For 10 elemental crystals, the table gives the volume per atom, density, Fermi velocity and density of states near the Fermi level as calculated in VASP at the OFR2 level.

```
crystal        volume per atom (Å³)  density (g/cm³)  mean Fermi velocity (×10⁵ m/s)  DOS within 0.2 eV of the Fermi level (states/eV per atom)
Pt (hcp)                     15.229             21.3                           3.608                                                       1.74
Ba (bcc)                     61.748              3.7                           3.752                                                       1.31
Nb (bcc)                     17.680              8.7                           5.548                                                       1.54
Sn (I4_1/amd)                26.887              7.3                          12.709                                                       0.46
Ag (bcc)                     16.907             10.6                          13.824                                                       0.28
Ir (hcp)                     14.207             22.5                           5.282                                                       1.18
Ni (fcc)                     10.386              9.4                           3.040                                                       1.48
Rh (fcc)                     13.555             12.6                           6.181                                                       1.29
Fe (bcc)                     10.892              8.5                           4.160                                                       0.90
Ru (hcp)                     13.391             12.5                           6.505                                                       0.80
```

There is a tendency for the Fermi velocity to be lower when the density of states near the Fermi level is higher. The tendency does not hold for Nb and Ba. Although Nb has a higher density of states near the Fermi level (1.54 states/eV per atom against 1.31 states/eV per atom), its Fermi velocity of 5.548 ×10⁵ m/s is higher than the 3.752 ×10⁵ m/s of Ba. The Fermi velocity is highest for Ag, at 13.824 ×10⁵ m/s, and lowest for Ni, at 3.040 ×10⁵ m/s.